**Band gap and ionisation energy in films that contain oxygen**

Here we look at 9 films that contain oxygen. The table shows their band gap and ionisation energy. We calculated these values with r2SCAN, using GPAW 26.7.0.

| crystal | crystal structure | film | band gap (eV) | ionisation energy (eV) |
|---|---|---|---|---|
| MgZnO2(10-10) | R-3m | 4.3 Å | 1.178 | 4.16 |
| RbO(100) | Immm | 10.4 Å | 1.469 | 2.14 |
| AlInO3(11-20) | R3m | 6.5 Å | 2.214 | 6.73 |
| Zn2SiO4(010) | Pbam | 9.4 Å | 2.633 | 5.77 |
| NaNO2(110) | Imm2 | 14.8 Å | 2.787 | 5.99 |
| Rb2CO3(10-11) | P6_3/mcm | 4.1 Å | 3.342 | 3.69 |
| KIO3(11-20) | R3m | 9.2 Å | 3.531 | 6.30 |
| ZrHfO4(100) | Cmmm | 6.8 Å | 4.583 | 7.70 |
| LuPO4(110) | I4_1/amd | 4.8 Å | 4.939 | 7.79 |

The band gap and the ionisation energy tend to move together. Where the band gap is larger, the ionisation energy is usually higher too. A few crystals may not follow this. Here is one exception. The band gap of Rb2CO3(10-11) is 3.342 eV, and that of AlInO3(11-20) is 2.214 eV. So Rb2CO3(10-11) has the larger band gap. But the ionisation energy of Rb2CO3(10-11) is lower: 3.69 eV, compared with 6.73 eV for AlInO3(11-20). Which crystal has the largest band gap? The answer is LuPO4(110), with 4.939 eV. The smallest band gap is found for MgZnO2(10-10), with 1.178 eV.